## Crystals of space group I-42d that contain nitrogen: elastic constant C12, refractive index, transverse speed of sound and elastic constant C33

This table gives elastic constant C12, refractive index, transverse speed of sound and elastic constant C33 for 16 crystals of space group I-42d that contain nitrogen, all values calculated with PBEsol in VASP.

| crystal | C12 (GPa) | long-wavelength refractive index | transverse speed of sound (km/s) | C33 (GPa) |
|---|---|---|---|---|
| TiZnN2 | 139.83 | 2.86 | 3.417 | 228 |
| TiCdN2 | 125.26 | 2.84 | 2.841 | 180 |
| B2PN | 117.06 | 2.80 | 8.320 | 462 |
| InBN2 | 142.97 | 2.66 | 4.300 | 248 |
| CuPN2 | 165.05 | 2.61 | 4.408 | 355 |
| ScInN2 | 122.60 | 2.60 | 2.889 | 176 |
| MgTiN2 | 113.18 | 2.58 | 4.193 | 184 |
| InAlN2 | 135.14 | 2.49 | 3.859 | 219 |
| AgPN2 | 129.83 | 2.48 | 3.633 | 275 |
| ZnGeN2 | 137.55 | 2.48 | 4.014 | 257 |
| BeGeN2 | 140.68 | 2.30 | 5.425 | 344 |
| MgGeN2 | 101.80 | 2.26 | 4.242 | 177 |
| CaSiN2 | 72.37 | 2.25 | 4.829 | 133 |
| MgSiN2 | 97.95 | 2.12 | 5.541 | 195 |
| NaPN2 | 40.31 | 2.01 | 5.219 | 162 |
| CdCN2 | 37.65 | 1.87 | 1.778 | 151 |

TiZnN2 has the highest refractive index in the table, at 2.86, and CdCN2 the lowest, at 1.87. A higher elastic constant C12 tends to go with a higher refractive index. The tendency does not hold for BeGeN2 and B2PN: the elastic constant C12 of BeGeN2 is higher (140.68 GPa against 117.06 GPa), while its refractive index is lower (2.30 against 2.80). Crystals that contain titanium, 3 in number, average a refractive index of 2.76, the others 2.38.